## Point defects in crystals that contain sulfur: maximum shift of a host atom and gap between filled and empty levels

This section collects maximum shift of a host atom and gap between filled and empty levels for 15 point defects in crystals that contain sulfur. The values are results of PBE calculations carried out with the unnamed plane-wave code.

| crystal | crystal structure | defect | max. shift of a host atom (Å) | gap between filled and empty levels (eV) |
|---|---|---|---|---|
| BaLi2GeS4 | I-42m | S vacancy, cell of 31 atoms | 0.384 | 1.634 |
| BeS | zinc blende | S vacancy, cell of 53 atoms | 0.098 | 2.107 |
| Zn5TeSe3S | Imm2 | Zn vacancy (site 2 of 5), cell of 29 atoms | 0.619 | 0.718 |
| WMoS4 | – | S vacancy (next to 2 Mo and 1 W), sheet, cell of 35 atoms | 0.087 | 1.068 |
| La4MgS6O | P6_3mc | Mg-on-La antisite (10-fold site), cell of 24 atoms | 0.311 | 0.000 |
| Be3CdTe2S2 | R3m | Cd vacancy, cell of 31 atoms | 0.221 | 0.000 |
| Zn2SeS | P-4m2 | Zn interstitial, cell of 33 atoms | 0.123 | 0.000 |
| Zn7HgSe2S6 | Cm | Zn-on-S antisite (site 5 of 6), cell of 32 atoms | 0.337 | 0.102 |
| Hg3AsSe3SI | P6_3mc | Se-on-Hg antisite, cell of 36 atoms | 1.025 | 1.079 |
| GeSeS | – | Ge vacancy, sheet, cell of 47 atoms | 1.179 | 0.000 |
| MgS | rock salt | Mg vacancy, cell of 31 atoms | 0.074 | 0.000 |
| CdS | I-4m2 | S interstitial, +2% biaxial strain in the (001) plane, cell of 33 atoms | 1.093 | 0.640 |
| Cd5Se4S | Imm2 | Cd vacancy (next to 4 Se), cell of 29 atoms | 0.223 | 0.000 |
| Ge2Se3S | C2 | S-on-Se antisite (site 2 of 2), cell of 48 atoms | 0.086 | 1.784 |
| WSeS | – | S-on-Se antisite, sheet, cell of 36 atoms | 0.049 | 1.680 |

Although the S vacancy in WMoS4 and the Se-on-Hg antisite in Hg3AsSe3SI are very close in gap between filled and empty levels, at 1.068 eV and 1.079 eV, their values of the maximum shift of a host atom, 0.087 Å and 1.025 Å, are clearly apart. For these crystals, knowing the gap between filled and empty levels says little about the maximum shift of a host atom.